Calculated values of the isotopically pure lattice thermal conductivity at 300 K and maximum zone-centre phonon frequency without LO shift for 9 crystals that contain selenium are collected in the table. The calculations used PBEsol in VASP.

```json
[
  {"crystal": "RuSe2 (Pnnm)", "lattice thermal conductivity at 300 K, single isotopes (W/(m K))": 41.78, "max. phonon at Γ, no LO shift (cm⁻¹)": 289},
  {"crystal": "OsSe2 (Pnnm)", "lattice thermal conductivity at 300 K, single isotopes (W/(m K))": 36.01, "max. phonon at Γ, no LO shift (cm⁻¹)": 309},
  {"crystal": "Mg2Zn3SeS4 (I-4m2)", "lattice thermal conductivity at 300 K, single isotopes (W/(m K))": 11.88, "max. phonon at Γ, no LO shift (cm⁻¹)": 396},
  {"crystal": "MgCd3Se4 (P-43m)", "lattice thermal conductivity at 300 K, single isotopes (W/(m K))": 5.59, "max. phonon at Γ, no LO shift (cm⁻¹)": 275},
  {"crystal": "MgSe (NiAs type)", "lattice thermal conductivity at 300 K, single isotopes (W/(m K))": 5.15, "max. phonon at Γ, no LO shift (cm⁻¹)": 370},
  {"crystal": "Cd3Te2Se (Imm2)", "lattice thermal conductivity at 300 K, single isotopes (W/(m K))": 4.87, "max. phonon at Γ, no LO shift (cm⁻¹)": 181},
  {"crystal": "Na4SeS (P4/mmm)", "lattice thermal conductivity at 300 K, single isotopes (W/(m K))": 3.60, "max. phonon at Γ, no LO shift (cm⁻¹)": 239},
  {"crystal": "TlCd2AgSe4 (I-42m)", "lattice thermal conductivity at 300 K, single isotopes (W/(m K))": 2.81, "max. phonon at Γ, no LO shift (cm⁻¹)": 189},
  {"crystal": "Rb2PtSe2 (Immm)", "lattice thermal conductivity at 300 K, single isotopes (W/(m K))": 2.16, "max. phonon at Γ, no LO shift (cm⁻¹)": 219}
]
```

A higher maximum zone-centre phonon frequency without LO shift mostly goes with a higher isotopically pure lattice thermal conductivity at 300 K in this table. Compare Mg2Zn3SeS4 with RuSe2. The maximum zone-centre phonon frequency without LO shift of Mg2Zn3SeS4 is higher (396 cm⁻¹ against 289 cm⁻¹), while its isotopically pure lattice thermal conductivity at 300 K is lower (11.88 W/(m K) against 41.78 W/(m K)). Likewise, Rb2PtSe2 does not fit the pattern when set beside Cd3Te2Se. Its maximum zone-centre phonon frequency without LO shift is higher (219 cm⁻¹ against 181 cm⁻¹), yet the isotopically pure lattice thermal conductivity at 300 K of Rb2PtSe2 is lower than that of Cd3Te2Se, 2.16 W/(m K) against 4.87 W/(m K).